## Results for crystals of the Cu3Au type: lattice parameter a and formation energy

The table lists the lattice parameter a and formation energy of 6 crystals of the Cu3Au type, calculated with PET-OMat-S in UPET 0.3.1.

```
crystal,a (Å),formation energy (eV/atom)
Zr3Cu,4.3151,0.03
VPt3,3.9169,-0.44
Ag3Sb,4.2885,0.01
HfAg3,4.2381,0.20
Fe3Ge,3.6334,-0.10
Al3Cu,3.9182,-0.03
```

HfAg3 had the highest formation energy, at 0.20 eV/atom, and VPt3 the lowest, at -0.44 eV/atom. Crystals with a higher formation energy mostly had a larger lattice parameter a as well. An exception appeared between HfAg3 and Zr3Cu. The formation energy was 0.20 eV/atom for HfAg3 and 0.03 eV/atom for Zr3Cu, but the lattice parameter a was 4.2381 Å and 4.3151 Å, so the lattice parameter a of HfAg3 was smaller.